### Calculated formation energy and volume per atom for crystals of space group I-4m2 that contain arsenic

This table holds formation energy and volume per atom of 15 crystals of space group I-4m2 that contain arsenic. Each value is a PBE+D3(BJ) result from CP2K.

```
crystal     formation energy (eV/atom)  volume per atom (Å³)
GaIn2AsP2                        −0.25                 24.81
GaSb2AsP2                         0.16                 26.02
AlIn2As3                         −0.25                 26.69
Ga2SbAsN2                         0.26                 17.66
Al5Sb3As2                        −0.20                 26.59
Ga2InB2As5                        0.07                 19.95
Al3As2P                          −0.49                 21.99
Al2GaAsP2                        −0.50                 21.13
LaGaAs                           −0.89                 23.34
AlSb2As3                          0.16                 28.23
Ga2InAs3                         −0.25                 24.94
Ga3SbAs2                         −0.20                 24.96
AlGa2AsN2                        −0.52                 14.32
In3SbAs2                         −0.10                 30.83
Ga2InAsN2                        −0.09                 16.55
```

No clear link between volume per atom and formation energy appears here.

Not all of these crystals need be possible to make, and such calculations do not settle it. Some exist only on paper.